The following table gives calculated values of the defect formation energy and gap between filled and empty levels for 13 point defects in crystals that contain indium. All calculations were carried out with PBE+D3(BJ) in VASP.

| crystal | crystal structure | defect | defect formation energy (eV) | gap between filled and empty levels (eV) |
|---|---|---|---|---|
| GaInTeSe | P3m1 | Ga vacancy (next to 1 Ga and 3 Se), cell of 31 atoms | 2.0 | 0.0 |
| Ga2In2Se3S | P3m1 | Se-on-S antisite, cell of 32 atoms | 0.2 | 0.5 |
| Ga3InSe2S2 | P3m1 | S-on-Se antisite (next to 3 In), cell of 32 atoms | -0.4 | 0.9 |
| Ga3InTe4 | P3m1 | Ga vacancy (site 2 of 3), cell of 31 atoms | 1.8 | 0.0 |
| Ga3InSe4 | P3m1 | Ga vacancy (site 1 of 3), −1% biaxial strain in the (0001) plane, cell of 31 atoms | 2.5 | 0.0 |
| In2SeS | Cm | Se vacancy (site 2 of 4), cell of 31 atoms | 2.1 | 0.5 |
| Ga3InTeSe3 | P3m1 | Ga-on-In antisite, −0.75% biaxial strain in the (0001) plane, cell of 32 atoms | -0.2 | 0.5 |
| AlInSe2 | Cm | Se vacancy (site 1 of 6), cell of 35 atoms | 3.2 | 0.0 |
| Ga2InSe3 | P3m1 | Ga vacancy (site 1 of 4), cell of 35 atoms | 2.6 | 0.0 |
| LiInO2 | P4/nmm | In vacancy, +1.5% biaxial strain in the (001) plane, cell of 31 atoms | 7.0 | 0.0 |
| In2TeSe | R3m | Te vacancy, cell of 27 atoms | 1.5 | 0.5 |
| In6Se5S | Cm | Se vacancy (site 1 of 5), cell of 35 atoms | 2.2 | 0.5 |
| In8Se5S3 | Pm | Se vacancy (site 1 of 5), cell of 31 atoms | 2.2 | 0.5 |

Crystals with a higher defect formation energy tended to have a smaller gap between filled and empty levels. An exception was found in the Se vacancy in In6Se5S and the Ga vacancy in Ga3InTe4. Although the defect formation energy was higher for the Se vacancy in In6Se5S (2.2 eV) than for the Ga vacancy in Ga3InTe4 (1.8 eV), the gap between filled and empty levels of the Se vacancy in In6Se5S was larger: 0.5 eV against 0.0 eV. Of all the crystals listed, the In vacancy in LiInO2 had the highest defect formation energy and the S-on-Se antisite in Ga3InSe2S2 the lowest.

Only neutral defects were considered, with energies defined for exchange of atoms with the pure elements.